Below are 6 point defects in crystals that contain silicon with their substitution energy and change in volume per atom, as calculated using MACE with MACE-MPA-0.

| crystal | crystal structure | defect | substitution energy (eV) | change in volume (%) |
|---|---|---|---|---|
| Si3Sn | P-4m2 | Ga-doped, cell of 32 atoms | -0.2 | -1.5 |
| NiPtSi | Imm2 | Co-doped, +3% biaxial strain in the (110) plane, cell of 24 atoms | 0.3 | -0.1 |
| Si7Ge | Cm | P-doped, cell of 32 atoms | -0.1 | -0.9 |
| MnSiN2 | Pna2_1 | Bi-doped, cell of 32 atoms | 5.2 | 3.8 |
| Si2SnC3 | Cm | P-doped, cell of 24 atoms | 1.4 | 0.0 |
| SrSiO3 | C2/c | S-doped, cell of 30 atoms | 3.5 | 4.2 |

Crystals with a higher substitution energy mostly have a larger change in volume per atom as well, though not in every case. One exception: Bi-doped MnSiN2 has the higher substitution energy (5.2 eV against 3.5 eV for S-doped SrSiO3), yet its change in volume per atom (3.8 %) is smaller than that of S-doped SrSiO3 (4.2 %). At the top of the substitution energy range sits Bi-doped MnSiN2 with 5.2 eV. At the bottom is Ga-doped Si3Sn with -0.2 eV.